# Table of density of states near the Fermi level, distance to the site's neighbours and change in volume per atom for point defects in crystals that contain tantalum

Each of the 13 point defects in crystals that contain tantalum in the table was calculated with r2SCAN in VASP, and the columns give the density of states near the Fermi level, distance to the site's neighbours and change in volume per atom that came out.

```
crystal   crystal structure                      defect  DOS within 0.4 eV of the Fermi level (states/eV per atom)  mean distance to neighbours (Å)  change in volume (%)
TaMoN                P4/nmm                      25% As                                                       0.39                            2.846                  23.0
Hf4TaC5                I4/m                      20% Cl                                                       0.36                            2.523                   9.0
TaNb2N3              P2_1/m                     16.7% F                                                       0.35                            2.408                   7.6
TaSiAs               P4/nmm                      25% Zr                                                       0.23                            2.741                   2.8
Ta3Ga2               P4/mbm  Pb-doped, cell of 30 atoms                                                       0.32                            2.789                   2.0
TaAlCo2             Heusler  Sn-doped, cell of 32 atoms                                                       0.18                            2.627                   1.5
TaSiC2               P6_3mc  Ga-doped, cell of 32 atoms                                                       0.29                            2.055                   1.1
Ta2Mo3C5              P-6m2                       20% O                                                       0.43                            2.265                   0.5
TaPbS2             P6_3/mmc  Bi-doped, cell of 32 atoms                                                       0.29                            2.910                   0.2
HfTa2C3                P2/m                      25% Nb                                                       0.27                            2.272                   0.2
Ta5Ge3               I4/mcm                    16.7% As                                                       0.40                            2.799                  −0.1
ZrTa2C3               P-3m1   N-doped, cell of 36 atoms                                                       0.27                            2.316                  −0.3
TaNbC2                 R-3m                       25% N                                                       0.31                            2.286                  −0.6
```

In this table the change in volume per atom and the density of states near the Fermi level show no clear relation to each other. The density of states near the Fermi level spans the range from 0.18 states/eV per atom for Sn-doped TaAlCo2 to 0.43 states/eV per atom for Ta2Mo3C5 with 20% O.